# Point defects in crystals that contain copper, calculated density of states near the Fermi level and substitution energy

For 15 point defects in crystals that contain copper, the density of states near the Fermi level and substitution energy were computed at the PBE level in VASP 6.6.1 and are listed here.

```
crystal      crystal structure                      defect  DOS within 0.4 eV of the Fermi level (states/eV per atom)  substitution energy (eV)
Cu8Ag3AuSn4                 Cm  Li-doped, cell of 32 atoms                                                       0.29                     -0.80
CuAu4                     R-3m  Ag-doped, cell of 35 atoms                                                       0.31                     -0.15
SrCa2Cu3O6                Cmmm   F-doped, cell of 24 atoms                                                       0.19                     -1.41
Cu3SbSe4                 I-42m  Br-doped, cell of 32 atoms                                                       0.44                     -0.24
Cu2SnBi                  P-6m2  As-doped, cell of 32 atoms                                                       0.39                      0.22
ScCu2                   I4/mmm  Li-doped, cell of 27 atoms                                                       0.42                      0.51
LaCu2Ge2                I4/mmm  Al-doped, cell of 25 atoms                                                       0.31                      0.35
ZnCuO2                   P-4m2  Mn-doped, cell of 32 atoms                                                       0.48                     -1.34
CuAsS                     Pnma  Li-doped, cell of 24 atoms                                                       0.09                     -1.49
BaZnCuAs2                I-4m2  Hf-doped, cell of 25 atoms                                                       0.30                      1.55
Al5CuWMo                P4/mmm  Hf-doped, cell of 32 atoms                                                       0.26                      0.32
MgCu2              cubic Laves  Ni-doped, cell of 24 atoms                                                       0.39                     -0.09
CuPdSi2Ge2                 R3m  Ga-doped, cell of 24 atoms                                                       0.34                     -0.62
Al2Cu                   I4/mcm  Ga-doped, cell of 24 atoms                                                       0.35                      0.17
Cu6PtAs                  Fm-3m  Pd-doped, cell of 32 atoms                                                       0.34                      0.21
```

The highest density of states near the Fermi level in the table was found for Mn-doped ZnCuO2, at 0.48 states/eV per atom. The lowest density of states near the Fermi level was that of Li-doped CuAsS, at 0.09 states/eV per atom. No clear trend linked the substitution energy to the density of states near the Fermi level in this set of crystals. The 3 crystals that contain arsenic had a mean density of states near the Fermi level of 0.24 states/eV per atom, the others one of 0.35 states/eV per atom. The energies listed are for neutral defects, taking the pure elements as the source and sink of atoms.